Minimum direct gap, mean nearest-neighbour distance and density of crystals that contain magnesium, computed values

The minimum direct gap, mean nearest-neighbour distance and density of the 10 crystals that contain magnesium in the following table are calculated values, obtained with PBEsol as implemented in VASP. The column of mean atomic masses is taken from the formulas and does not come from the calculations.

| crystal | structure | minimum direct gap (eV) | mean nearest-neighbour distance (Å) | density (g/cm³) | mean atomic mass (u) |
|---|---|---|---|---|---|
| CaMg3H8 | Immm | 3.2 | 1.9568 | 1.5 | 10.1 |
| Mg2SnH2O5 | Imm2 | 2.3 | 1.6127 | 3.0 | 24.9 |
| MgSc2ZrO6 | P2_1/c | 4.0 | 2.0373 | 4.6 | 30.1 |
| SrMgHfTiO6 | F-43m | 1.6 | 2.1126 | 5.8 | 43.4 |
| BaMg2AsP | P3m1 | 1.7 | 2.7670 | 3.8 | 58.4 |
| MgAgHBr2 | Pmmm | 2.2 | 2.4266 | 5.0 | 58.6 |
| MgBr2 | rutile | 3.1 | 2.6353 | 3.9 | 61.4 |
| BaMg2As2 | I4/mmm | 0.9 | 2.8452 | 4.4 | 67.2 |
| MgZn4Te5 | I-4m2 | 1.3 | 2.6491 | 5.3 | 92.4 |
| MgAg2GeTe4 | I-4 | 0.2 | 2.6729 | 5.5 | 102.9 |

Among the entries, MgSc2ZrO6 has the largest minimum direct gap at 4.0 eV, while MgAg2GeTe4 has the smallest, at 0.2 eV. The mean atomic mass and the minimum direct gap tend to move in opposite directions: where the mean atomic mass is higher, the minimum direct gap is mostly smaller. MgBr2 and SrMgHfTiO6 go against this: MgBr2 has the higher mean atomic mass of the two (61.4 u against 43.4 u), yet its minimum direct gap is larger (3.1 eV against 1.6 eV).